# Crystals of space group R-3m that contain nitrogen: minimum direct gaps

For 9 crystals of space group R-3m that contain nitrogen we have calculated the minimum direct gaps with HSE06@PBE, using GPAW 26.7.0, and the results are collected in the following table. The crystal structures used here had been relaxed beforehand with r2SCAN. We should add that the mean atomic mass does not come from the calculations, since it is fixed by the chemical formula alone.

| crystal | mean atomic mass (u) | minimum direct gap (eV) |
|---|---|---|
| ZrGe5N8 | 40 | 2.020 |
| Ba2BrN | 92 | 2.072 |
| NaNbN2 | 36 | 2.607 |
| Sr2NCl | 56 | 3.061 |
| SiGe5N8 | 36 | 3.414 |
| Ca2BrN | 44 | 3.758 |
| RbN3 | 32 | 5.410 |
| KN3 | 20 | 5.677 |
| NaN3 | 16 | 5.768 |

The minimum direct gap ranges from 2.020 eV for ZrGe5N8 up to 5.768 eV for NaN3. In most cases, a crystal with a larger minimum direct gap has a lower mean atomic mass, though this should be read as a tendency rather than a strict rule. The tendency does not hold for Ca2BrN and NaNbN2. With a larger minimum direct gap (3.758 eV against 2.607 eV), Ca2BrN still has a higher mean atomic mass (44 u against 36 u). Consider NaN3 5.768 eV, KN3 5.677 eV, RbN3 5.410 eV. Here one element moves down its group of the periodic table, and the minimum direct gap drops steadily from one member to the next.